Survey of ionisation energy, electron affinity and band gap in films with (110) faces

This table brings together the ionisation energy, electron affinity and band gap of 17 films with (110) faces. The numbers come from calculations with PBEsol in GPAW. Before these calculations, all structures had been relaxed with r2SCAN.

| crystal | crystal structure | film | ionisation energy (eV) | electron affinity (eV) | band gap (eV) |
|---|---|---|---|---|---|
| Li3ICl2(110) | I4/mmm | 11.0 Å | 6.300 | 1.335 | 4.965 |
| LiSi2N3(110) | Cmc2_1 | 9.2 Å | 5.327 | 1.697 | 3.630 |
| SnSiO4(110) | C222_1 | 15.3 Å | 8.132 | 5.483 | 2.649 |
| Ba2YNbO6(110) | Fm-3m | 12.0 Å | 5.231 | 2.676 | 2.555 |
| ZnTe(110) | zinc blende | 4.4 Å | 5.381 | 2.909 | 2.471 |
| AlN(110) | zinc blende | 7.8 Å | 5.472 | 3.125 | 2.347 |
| HfSnO4(110) | I4_1md | 4.8 Å | 7.829 | 5.515 | 2.314 |
| Pb2SeS(110) | P4/mmm | 6.0 Å | 4.489 | 3.005 | 1.484 |
| LiInO2(110) | I4_1/amd | 7.7 Å | 5.227 | 3.874 | 1.353 |
| SrMgSe2(110) | P4/mmm | 14.8 Å | 4.530 | 3.633 | 0.897 |
| GaAs(110) | zinc blende | 10.2 Å | 4.896 | 4.111 | 0.785 |
| MgPb2Te2Se(110) | I4mm | 9.4 Å | 4.612 | 3.911 | 0.702 |
| ZrSeS(110) | Imma | 10.7 Å | 5.794 | 5.241 | 0.553 |
| BiAsSe(110) | Pnma | 3.5 Å | 4.774 | 4.361 | 0.413 |
| MgTe(110) | rock salt | 16.7 Å | 4.831 | 4.476 | 0.354 |
| TiRuTe(110) | half-Heusler | 8.6 Å | 4.128 | 3.834 | 0.295 |
| InSb(110) | zinc blende | 6.9 Å | 4.543 | 4.275 | 0.268 |

Crystals with a higher ionisation energy mostly have a larger band gap as well, though the trend is not strict. An exception to this trend shows up with HfSnO4(110) and LiSi2N3(110). Although HfSnO4(110) has the higher ionisation energy of the two (7.829 eV against 5.327 eV), its band gap is smaller, at 2.314 eV against 3.630 eV. ZrSeS(110) does not follow the tendency either. Its ionisation energy of 5.794 eV is higher than the 4.489 eV of Pb2SeS(110), while its band gap of 0.553 eV is smaller than that of Pb2SeS(110), which is 1.484 eV. Of all the crystals, 4 contain oxygen. Their mean ionisation energy is 6.605 eV, against 5.006 eV for the remaining ones. A nearly equal ionisation energy, 5.327 eV for LiSi2N3(110) and 5.227 eV for LiInO2(110), does not mean a similar band gap: here it is 3.630 eV against 1.353 eV.